Using VASP 6.6.1 with PBEsol, we computed the minimum direct gaps of 8 crystals of space group P2_13, and the table reports the results. The mean atomic mass is given for reference and follows from the formula, not from the calculations.

```
crystal   mean atomic mass (u)  minimum direct gap (eV)
NaClO3                   21.29                    5.625
NaBrO3                   30.18                    4.445
NaIO3                    39.58                    3.797
K3BiO3                   53.47                    3.354
GaHO2                    25.68                    2.855
Hg3PBrO4                 86.29                    2.292
Na3AsSe3                 54.40                    1.992
PtSnS                   115.28                    0.969
```

In general, the mean atomic mass is lower where the minimum direct gap is larger, with some exceptions. Compared with GaHO2, NaIO3 has a larger minimum direct gap (3.797 eV versus 2.855 eV) but a mean atomic mass that is higher (39.58 u versus 25.68 u), contrary to the general tendency. In the series NaClO3 5.625 eV, NaBrO3 4.445 eV, NaIO3 3.797 eV, only one element changes, moving down a group of the periodic table, and the minimum direct gap falls at each step. The 4 crystals that contain sodium have a mean minimum direct gap of 3.965 eV, the others one of 2.368 eV. Of all entries, NaClO3 shows the largest minimum direct gap and PtSnS the smallest, at 5.625 eV and 0.969 eV respectively.